### Calculated band gap and effective hole mass for crystals that contain oxygen

Here we look at 15 crystals that contain oxygen. The table shows their band gap and effective hole mass. We calculated these values with PBEsol, using GPAW. The structures used here were not relaxed with the same method. They were relaxed beforehand with LDA. The average atomic mass is given for reference. It follows from the formula of each crystal. With PBEsol, calculated band gaps usually come out smaller than measured values.

| crystal | band gap (eV) | mean atomic mass (u) | hole mass (mₑ) |
|---|---|---|---|
| TiOF2 (P4/mmm) | 2.050 | 25.5 | 0.52 |
| AlGaO3 (R32) | 4.327 | 28.9 | 1.53 |
| ScInSi2O7 (C2) | 3.775 | 29.8 | 2.18 |
| LuAl2GaO6 (R3) | 4.384 | 39.5 | 1.88 |
| Li2NbBiO6 (R-3) | 1.665 | 41.2 | 1.99 |
| Zn4WO7 (F-43m) | 2.603 | 46.4 | 1.95 |
| Ta2NbVO10 (Pm) | 0.831 | 47.6 | 1.91 |
| SrTi2PbO6 (Fm-3m) | 1.916 | 48.7 | 0.94 |
| NaLiTa2O6 (Cmmm) | 2.331 | 48.8 | 1.67 |
| Ta2VSbO10 (Pm) | 0.879 | 49.6 | 1.76 |
| Sr2HfTiO6 (I4/m) | 2.842 | 49.8 | 1.91 |
| LuAlO3 (R32) | 4.175 | 50.0 | 1.62 |
| TiPbO4 (Cmmm) | 0.930 | 53.2 | 1.75 |
| ZrHf3O8 (P-4m2) | 4.286 | 62.9 | 1.14 |
| CaPt3PbO8 (R3m) | 0.334 | 73.9 | 1.36 |

The effective hole mass is largest for ScInSi2O7. Its value is 2.18 mₑ. The effective hole mass is smallest for TiOF2. Its value is 0.52 mₑ. Next, compare the effective hole mass with the mean atomic mass. In this table, the two show no clear relation.